A table of Debye temperature and lattice parameter a for crystals of space group I-42d that contain phosphorus

For 11 crystals of space group I-42d that contain phosphorus, Debye temperature and lattice parameter a were computed with VASP at the PBEsol level and are collected below.

```
crystal  elastic Debye temperature (K)  a (Å)
AgPN2                            546.5   4.81
CuPN2                            692.9   4.42
MgSiP2                           453.2   5.73
CdGeP2                           334.0   5.72
CdSiP2                           382.4   5.65
Ga2AsP                           376.8   5.55
Al2AsP                           442.8   5.58
In2AsP                           262.9   5.98
LiPN2                            907.0   4.53
NaPN2                            779.0   4.97
MgPbP2                           244.0   5.95
```

A higher Debye temperature mostly goes with a smaller lattice parameter a, though not in every case. An exception is MgSiP2, whose Debye temperature of 453.2 K exceeds that of Ga2AsP (376.8 K), yet whose lattice parameter a (5.73 Å) is larger than that of Ga2AsP (5.55 Å). Debye temperatures range from 244.0 K for MgPbP2 to 907.0 K for LiPN2. Down the group in the series Al2AsP 442.8 K, Ga2AsP 376.8 K, In2AsP 262.9 K, Debye temperature falls at each step.